### Values of volume per atom and Fermi velocity across crystals that contain nickel

For this entry we calculated the volume per atom and Fermi velocity of 14 crystals that contain nickel, using PBE as implemented in GPAW.

```
crystal                volume per atom (Å³)  mean Fermi velocity (×10⁵ m/s)
BeNiCu2 (P4/mmm)                     10.717                             6.4
FeCoNi2 (F-43m)                      11.261                             2.2
Fe2CoNi (P3m1)                       11.430                             2.5
NiCu3 (Fm-3m)                        11.720                             5.6
Co2NiIr (P3m1)                       12.153                             2.6
AlNi2Ge (Heusler)                    12.374                             7.1
NiSi (NiAs type)                     12.898                             7.0
TiZnNiCu (P4mm)                      13.479                             3.1
GaFeNiPt (F-43m)                     13.514                             3.0
Al2Ni (P-3m1)                        13.901                             5.8
AlNiAgPt (P4mm)                      14.475                             5.2
ZnNiRuSn (P4mm)                      14.673                             5.0
NiSiGe (half-Heusler)                14.705                             7.7
NbNiWMo (F-43m)                      15.282                             2.6
```

As far as this table goes, the Fermi velocity and the volume per atom are not related in any obvious way. With PBE, volumes usually come out slightly too large, so the densities are slightly too low.